## Computed band gaps of crystals of space group Cm that contain nitrogen

The following table gives the band gaps for 8 crystals of space group Cm that contain nitrogen. These values come from MS2 calculations carried out in VASP 6.6.1. The geometries entering these calculations had been relaxed with PBE. No calculation enters the mean atomic mass, which is fixed by the chemical formula.

| crystal | mean atomic mass (u) | band gap (eV) |
|---|---|---|
| SiGeN2O | 29 | 3.91 |
| Al2GaN3 | 28 | 3.32 |
| ScInN2 | 47 | 1.45 |
| InAlN2 | 42 | 1.18 |
| AlGa3In2N6 | 46 | 0.99 |
| InBN2 | 38 | 0.90 |
| GaInN2 | 53 | 0.32 |
| Ta2NbN3 | 83 | 0.00 |

The mean atomic mass mostly decreases as the band gap increases. Compared with InBN2, ScInN2 has a larger band gap (1.45 eV against 0.90 eV) but a higher mean atomic mass (47 u against 38 u), contrary to the trend.